### Gold-doped crystals that contain oxygen: calculated substitution energy and gap between filled and empty levels

This table contains 6 gold-doped crystals that contain oxygen. Their substitution energy and gap between filled and empty levels were computed in Quantum ESPRESSO 7.5 with PBE.

| crystal | crystal structure | defect | substitution energy (eV) | gap between filled and empty levels (eV) |
|---|---|---|---|---|
| MgZnGeO4 | Imma | Au-doped, cell of 28 atoms | 4.654 | 0.00 |
| ZnBeO2 | I-42d | Au-doped, cell of 40 atoms | 4.653 | 0.28 |
| Zn2SiO4 | I-42d | Au-doped, cell of 28 atoms | 4.571 | 0.37 |
| MgSn2O3 | P2_1/m | Au-doped, cell of 24 atoms | 5.663 | 0.45 |
| HgSO4 | – | Au-doped, sheet, cell of 24 atoms | 1.744 | 0.50 |
| MgHfSi2O7 | C2 | Au-doped, cell of 44 atoms | 7.114 | 0.61 |

Of all entries, Au-doped MgHfSi2O7 has the largest gap between filled and empty levels, at 0.61 eV, while Au-doped MgZnGeO4 has the smallest, at 0.00 eV. No clear relation between the substitution energy and the gap between filled and empty levels is seen in this table. For Au-doped MgZnGeO4 and Au-doped ZnBeO2, the substitution energies of 4.654 eV and 4.653 eV are close, whereas the gaps between filled and empty levels, 0.00 eV and 0.28 eV, are not. For the 3 entries that contain zinc, the mean gap between filled and empty levels comes to 0.22 eV. The other entries give a mean of 0.52 eV.

All defects are neutral. Their energies are given for atoms exchanged with the pure elements.